Calculations with rev-vdW-DF2 in CP2K 2026.2 provided the minimum direct gaps of 21 crystals of four elements, which are presented in the following table. The geometries were taken from an earlier relaxation with r2SCAN. Unlike the other columns, the mean atomic mass is not a result of the calculations but is obtained from the formula of each crystal.

<table>
<tr><th>crystal</th><th>structure</th><th>minimum direct gap (eV)</th><th>mean atomic mass (u)</th></tr>
<tr><td>Al3GaAs2P2</td><td>Pm</td><td>1.5</td><td>45.31</td></tr>
<tr><td>YAlIn2N4</td><td>C2/m</td><td>1.3</td><td>50.19</td></tr>
<tr><td>Ba2SrHf3O9</td><td>P4/mmm</td><td>4.0</td><td>69.45</td></tr>
<tr><td>YSc2AlN4</td><td>C2/m</td><td>1.2</td><td>32.73</td></tr>
<tr><td>TiSn3Se2S6</td><td>C2</td><td>0.2</td><td>62.86</td></tr>
<tr><td>AlGa4BN6</td><td>P3m1</td><td>2.4</td><td>33.39</td></tr>
<tr><td>Y4Ti3SnO14</td><td>R-3m</td><td>3.1</td><td>38.27</td></tr>
<tr><td>LiBiTeO6</td><td>Imma</td><td>0.5</td><td>48.83</td></tr>
<tr><td>Ba3CaNb2O9</td><td>P6_3/mmc</td><td>3.2</td><td>52.12</td></tr>
<tr><td>HfZnAl2N4</td><td>Pm</td><td>2.5</td><td>44.23</td></tr>
<tr><td>BaTiAg2S4</td><td>I222</td><td>0.3</td><td>66.15</td></tr>
<tr><td>La2HfPbO6</td><td>R-3</td><td>2.6</td><td>75.95</td></tr>
<tr><td>Ti2AlCuO6</td><td>R3</td><td>1.1</td><td>28.23</td></tr>
<tr><td>ZnAl2GeN4</td><td>Pm</td><td>1.6</td><td>31.00</td></tr>
<tr><td>ZnAl2SiN4</td><td>Pm</td><td>2.6</td><td>25.43</td></tr>
<tr><td>ZnSiPbSe4</td><td>I-4</td><td>1.3</td><td>88.08</td></tr>
<tr><td>Ge3Sn2Te4Se</td><td>R3m</td><td>0.6</td><td>104.47</td></tr>
<tr><td>ZrTiPb2O6</td><td>Pmm2</td><td>2.3</td><td>64.95</td></tr>
<tr><td>Ba2HfTiO6</td><td>Fm-3m</td><td>2.5</td><td>59.70</td></tr>
<tr><td>ZrZnAl2N4</td><td>Pm</td><td>2.5</td><td>33.32</td></tr>
<tr><td>Mg2SiH2O5</td><td>Imm2</td><td>4.6</td><td>15.87</td></tr>
</table>

Taken across the table, minimum direct gap and mean atomic mass vary without any evident pattern between them. Of all entries, Mg2SiH2O5 has the largest minimum direct gap and TiSn3Se2S6 the smallest minimum direct gap, at 4.6 eV and 0.2 eV respectively.